For each of 11 crystals of space group R3m that contain phosphorus, the table gives the elastic constant C13, transverse speed of sound and volume per atom as calculated with GFN1-xTB in tblite.

| crystal | C13 (GPa) | transverse speed of sound (km/s) | volume per atom (Å³) |
|---|---|---|---|
| AlGa3SbP3 | 42 | 2.798 | 23.41 |
| Ga3In2P5 | 42 | 2.858 | 23.70 |
| Ga7As2P5 | 35 | 2.929 | 22.91 |
| AlGa2In2P5 | 42 | 2.886 | 23.50 |
| GaIn4AsP4 | 45 | 2.273 | 25.81 |
| Al5As4P | 40 | 2.869 | 21.58 |
| In4As3P | 41 | 1.711 | 27.68 |
| Al4Ga3As3P4 | 35 | 3.111 | 22.05 |
| Ga2AsP | 34 | 2.765 | 23.16 |
| Ga2In3AsP4 | 44 | 2.529 | 24.65 |
| Al2GaIn4P7 | 43 | 2.694 | 24.29 |

Crystals with a higher elastic constant C13 tend to have a larger volume per atom. An exception is Al5As4P: its elastic constant C13 is higher than that of Ga2AsP (40 GPa against 34 GPa), yet its volume per atom is smaller (21.58 Å³ against 23.16 Å³).